Here are the change in volume per atom, distance to the site's neighbours and substitution energy of 14 point defects in crystals that contain tellurium, as obtained from rVV10 calculations with the unnamed code.

| crystal | crystal structure | defect | change in volume (%) | mean distance to neighbours (Å) | substitution energy (eV) |
|---|---|---|---|---|---|
| Bi2Te3 | R-3m | Se-doped, cell of 35 atoms | −0.9 | 3.22 | −0.249 |
| GeSb2Te4 | R3m | In-doped, cell of 28 atoms | −0.7 | 3.13 | −0.356 |
| In3Te4 | R-3m | Ge-doped, cell of 28 atoms | −0.6 | 3.04 | 0.527 |
| SnPbTeSe2 | R3m | Sb-doped, cell of 35 atoms | 0.0 | 2.99 | 0.760 |
| Pb2Bi2Te5 | P-3m1 | In-doped, cell of 36 atoms | −0.6 | 2.95 | 0.204 |
| HfTe2 | CdI2 type | Sb-doped, cell of 27 atoms | −0.8 | 2.90 | 1.218 |
| Sb2Te3 | R-3m | Pd-doped, cell of 35 atoms | −2.3 | 2.86 | 0.298 |
| Ge2Sb2Te5 | P-3m1 | Cr-doped, cell of 36 atoms | −1.5 | 2.86 | 0.275 |
| Sc2GeTe2Se2 | R3m | Br-doped, cell of 28 atoms | 0.0 | 2.81 | −0.321 |
| SiTe2 | CdI2 type | Pt-doped, cell of 27 atoms | −0.7 | 2.73 | −1.700 |
| Hf2TeSeS2 | P3m1 | Zr-doped, cell of 24 atoms | 0.1 | 2.67 | −0.092 |
| W2Mo2TeS7 | Cm | As-doped, cell of 24 atoms | 0.1 | 2.63 | 1.944 |
| Ti2Te2C | I4/mmm | P-doped, cell of 25 atoms | −1.3 | 2.49 | 0.237 |
| WMoTe2S2 | P-6m2 | P-doped, −1.6% biaxial strain in the (0001) plane, cell of 24 atoms | −0.7 | 2.48 | 1.179 |

P-doped WMoTe2S2 sits at the low end with a distance to the site's neighbours of 2.48 Å, and Se-doped Bi2Te3 at the high end with 3.22 Å. Sorting by substitution energy does not put the distance to the site's neighbours in any recognizable order. Split the table into the 3 crystals that contain sulfur and the others: the mean distance to the site's neighbours is 2.59 Å for the first group and 2.91 Å for the second.

Only neutral defects are considered, with the pure elements as the source and sink of atoms.